Crystals of space group Cm that contain selenium: calculated mean nearest-neighbour distance and band gap

The mean nearest-neighbour distance and band gap of 10 crystals of space group Cm that contain selenium are tabulated below. I obtained them from calculations with PBE, carried out in the unnamed code. Mean atomic masses are taken from the formulas, not from the calculations.

```
crystal       mean nearest-neighbour distance (Å)  mean atomic mass (u)  band gap (eV)
Mg2ZnCdSe4                                  2.549                 67.79          1.519
Cd6TeSe2S3                                  2.623                 88.02          0.444
InAgHg2Se4                                  2.648                117.47          0.000
Zn3Cd2Se2S3                                 2.421                 67.51          1.159
Mg5HgSe2S4                                  2.501                 50.69          1.557
K2Na2H4SeS3                                 1.881                 25.28          2.764
Cd2Pb3Te3Se2                                2.849                138.72          1.091
SnPb3TeSe3                                  2.975                138.10          0.000
Mg3Cd2Te3Se2                                2.686                 83.85          1.294
Tl3AsSeS2                                   2.629                118.74          1.142
```

SnPb3TeSe3 has the largest mean nearest-neighbour distance in the table, at 2.975 Å, and K2Na2H4SeS3 the smallest mean nearest-neighbour distance, at 1.881 Å. In general, a higher mean atomic mass goes with a larger mean nearest-neighbour distance in this set, with some exceptions. An example against the trend: Tl3AsSeS2 has a higher mean atomic mass than Mg3Cd2Te3Se2, 118.74 u compared with 83.85 u, and still a smaller mean nearest-neighbour distance, 2.629 Å compared with 2.686 Å.